The table lists the maximum zone-centre phonon frequency without LO shift, elastic constant C11, volume per atom and elastic constant C12 of 11 crystals that contain nitrogen. All values were calculated with PBE in the unnamed code.

| crystal | max. phonon at Γ, no LO shift (cm⁻¹) | C11 (GPa) | volume per atom (Å³) | C12 (GPa) |
|---|---|---|---|---|
| Zr3Sn3N8 (P-6) | 757.16 | 113.86 | 17.394 | 105.20 |
| Y2GaN3 (P3m1) | 643.96 | 163.81 | 16.201 | 96.70 |
| Y2ScInN4 (R-3m) | 567.49 | 323.95 | 13.482 | 98.65 |
| Hf3InN4 (Pm-3m) | 447.10 | 428.78 | 12.242 | 118.35 |
| YSc4N5 (I4/mmm) | 617.41 | 377.56 | 12.213 | 76.90 |
| ScAlGa2N4 (P-42m) | 679.22 | 227.40 | 12.171 | 136.41 |
| Hf3CN2 (I4/mmm) | 562.94 | 490.26 | 12.045 | 172.52 |
| Zr3Hf2N5 (R-3m) | 507.23 | 449.08 | 11.981 | 140.62 |
| Lu2Si3N4O3 (P-42_1m) | 1044.19 | 294.42 | 11.722 | 122.74 |
| NbN (WC type) | 519.68 | 566.01 | 10.945 | 204.02 |
| TiN (rock salt) | 505.67 | 584.34 | 9.574 | 125.49 |

There is a negative tendency. Where the elastic constant C12 is higher, the volume per atom is mostly smaller. Compare Zr3Sn3N8 and YSc4N5. The elastic constant C12 of Zr3Sn3N8 is higher: 105.20 GPa against 76.90 GPa. But its volume per atom is larger: 17.394 Å³ against 12.213 Å³. Of the crystals listed, 3 contain yttrium. Mean elastic constant C12: 90.75 GPa. Mean for the remainder: 140.67 GPa.